Below are 12 crystals of three elements with their mean nearest-neighbour distance and net spin moment per atom. The values come from calculations with PBE, run in VASP 6.6.1. Note on the mean atomic mass: it is taken from the formula. It was not calculated.

| crystal | structure | mean nearest-neighbour distance (Å) | net moment per atom (μB) | mean atomic mass (u) |
|---|---|---|---|---|
| Fe4Co3Ni | P4/mmm | 2.46 | 2.1 | 57.36 |
| MnFe3Pt4 | I4/mmm | 2.70 | 1.7 | 125.35 |
| Mn2NCl | R-3m | 2.21 | 1.4 | 39.83 |
| MnHgSe2 | P3m1 | 2.59 | 1.2 | 103.37 |
| Li3FeF6 | R-3 | 1.94 | 0.5 | 19.07 |
| CsTiBr3 | P6_3/mmc | 2.91 | 0.3 | 84.10 |
| HfCrN | Cmmm | 2.05 | 0.2 | 81.50 |
| VSnO4 | Pnc2 | 1.90 | 0.2 | 38.94 |
| TiNbO4 | P-4m2 | 1.96 | 0.2 | 34.13 |
| LiNi3C | Pm-3m | 2.03 | 0.1 | 39.01 |
| Ti3Al2Cu | P2/m | 2.71 | 0.1 | 43.52 |
| CoCuAu | P3m1 | 2.59 | 0.0 | 106.48 |

Crystals with a higher mean atomic mass mostly have a larger mean nearest-neighbour distance. One exception is MnHgSe2. It has a higher mean atomic mass than Ti3Al2Cu (103.37 u against 43.52 u), but a smaller mean nearest-neighbour distance (2.59 Å against 2.71 Å). The mean nearest-neighbour distance ranges from 1.90 Å for VSnO4 to 2.91 Å for CsTiBr3.